The table below lists the mean nearest-neighbour distance and density of 9 crystals of space group P3m1 that contain nitrogen, as calculated with PBEsol in ABINIT.

| crystal | mean nearest-neighbour distance (Å) | density (g/cm³) |
|---|---|---|
| ScAl2GaN4 | 1.9288 | 4.025 |
| BAsPN | 1.7737 | 3.949 |
| GaInSb2N4 | 2.0753 | 6.030 |
| AlGa2PN2 | 1.9894 | 4.482 |
| GaInN2 | 1.9945 | 6.574 |
| Al2InP2N | 2.1668 | 3.652 |
| GaBiN2 | 2.0547 | 8.094 |
| Ga3AlN4 | 1.9280 | 5.416 |
| Ga2SbN | 2.1507 | 6.095 |

The largest mean nearest-neighbour distance in the table is found for Al2InP2N, at 2.1668 Å, and the smallest mean nearest-neighbour distance for BAsPN, at 1.7737 Å. No clear relation between the density and the mean nearest-neighbour distance can be seen in this table. Whether all of these crystals can actually be made is not shown by calculations of this kind, and some exist only on paper.